A table of calculated density, static permittivity and mean nearest-neighbour distance for crystals that contain oxygen

For 16 crystals that contain oxygen, the density, static permittivity and mean nearest-neighbour distance were computed at the LDA level with Quantum ESPRESSO. The values are given in the table.

```
crystal,density (g/cm³),static relative permittivity,mean nearest-neighbour distance (Å)
SiO2 (P3_121),2.727,4.8,1.61
SiO2 (rutile),4.373,10.4,1.75
SiO2 (I4_1/amd),3.945,8.9,1.75
BeO (rock salt),3.631,198.0,1.79
Mg2SiGeO6 (R3),4.507,9.9,1.84
Mg2TiSiO6 (R3),3.973,13.4,1.84
Al2O3 (R-3c),4.042,9.9,1.85
SnO2 (Fd-3m),2.956,7.2,1.90
Li2HfO3 (C2/m),6.551,15.8,1.94
SnO2 (P3_221),5.663,10.0,1.95
LaAlO3 (R-3c),6.733,25.3,2.00
Mg3ZnO4 (P4/mmm),4.607,12.2,2.08
BaSrHfTiO6 (Pmm2),7.044,58.3,2.09
CaZrO3 (P3m1),4.961,17.9,2.12
BaSnO3 (cubic perovskite),7.371,20.0,2.22
K2O (antifluorite),2.671,7.7,2.67
```

The data showed a general tendency for the density to be higher where the static permittivity was higher. The tendency did not hold for BeO compared with SnO2 (P3_221): with a higher static permittivity (198.0 against 10.0), BeO had a lower density, 3.631 g/cm³ against 5.663 g/cm³. The highest static permittivity in the table was found for BeO, at 198.0, and the lowest for SiO2 (P3_121), at 4.8.